**Results for crystals that contain oxygen: formation energy, band gap, mean nearest-neighbour distance and elastic constant C11**

We have now completed r2SCAN+rVV10 calculations in the unnamed code for 9 crystals that contain oxygen, and the table below gives the resulting formation energy, band gap, mean nearest-neighbour distance and elastic constant C11 for each of them.

| crystal | formation energy (eV/atom) | band gap (eV) | mean nearest-neighbour distance (Å) | C11 (GPa) |
|---|---|---|---|---|
| HfAl2SnO6 (P4/mmm) | -2.73 | 1.84 | 1.97 | 383.5 |
| PbTiO3 (cubic perovskite) | -2.59 | 1.90 | 2.12 | 331.6 |
| Ba2TiPbO6 (Fm-3m) | -2.74 | 2.05 | 2.17 | 280.3 |
| ZrTiSnPbO6 (R3m) | -2.64 | 2.29 | 2.03 | 246.5 |
| ZrTiPb2O6 (P4/mmm) | -2.64 | 2.66 | 2.15 | 312.8 |
| Lu2Zr2O7 (Fd-3m) | -3.77 | 2.74 | 2.12 | 336.5 |
| MgHfAl2O6 (P4/mmm) | -2.97 | 2.88 | 1.94 | 441.6 |
| Ca2ZrTiO6 (P4/mmm) | -3.43 | 2.90 | 2.12 | 315.9 |
| MgSiO3 (R3c) | -2.92 | 6.50 | 1.80 | 505.2 |

The elastic constant C11 ranges from 246.5 GPa for ZrTiSnPbO6 up to 505.2 GPa for MgSiO3. On the whole, crystals with a larger mean nearest-neighbour distance tend to have a lower elastic constant C11, although the trend is not without exceptions. This tendency does not hold everywhere. PbTiO3 has a larger mean nearest-neighbour distance than ZrTiSnPbO6 (2.12 Å against 2.03 Å), yet its elastic constant C11 of 331.6 GPa is higher than the 246.5 GPa of ZrTiSnPbO6. On average, the elastic constant C11 is 297.4 GPa among the 5 crystals that contain titanium, compared with 416.7 GPa among the rest of the table.